The following table gives the formation energy and density of states near the Fermi level of 10 crystals that contain zirconium. Every value in it was calculated with optB88-vdW in CP2K.

| crystal | structure | formation energy (eV/atom) | DOS within 0.2 eV of the Fermi level (states/eV per atom) |
|---|---|---|---|
| Zr4Ge3Sn | P3m1 | −0.0301 | 0.68 |
| ZrVMo2Si4 | Pmm2 | −0.1565 | 0.69 |
| ZrHfSi2Ge2 | C2 | −0.4094 | 0.34 |
| Zr2Rh | I4/mcm | −0.5846 | 1.38 |
| Zr3TaSi2Ge2 | Pm | −0.5850 | 0.44 |
| ZrTa3Al2C2 | P3m1 | −0.6472 | 0.36 |
| ZrTiC2 | Pmmn | −0.7946 | 0.17 |
| ZrTe | WC type | −0.8554 | 0.18 |
| ZrPbSe3 | R3m | −1.0107 | 0.18 |
| ZrN | rock salt | −2.0243 | 0.34 |

Of the crystals in the table, Zr2Rh has the highest density of states near the Fermi level (1.38 states/eV per atom) and ZrTiC2 the lowest (0.17 states/eV per atom). If I compare two crystals from the table, the one with the higher density of states near the Fermi level more often than not has the higher formation energy. I would point to ZrN and ZrTiC2 as a case that goes against this. Although ZrN has the higher density of states near the Fermi level (0.34 states/eV per atom, compared with 0.17 states/eV per atom), its formation energy (−2.0243 eV/atom) is lower than that of ZrTiC2 (−0.7946 eV/atom). Here is another case that does not fit. Compared with Zr4Ge3Sn, Zr2Rh has the higher density of states near the Fermi level, 1.38 states/eV per atom against 0.68 states/eV per atom, and still its formation energy is lower: −0.5846 eV/atom as opposed to −0.0301 eV/atom.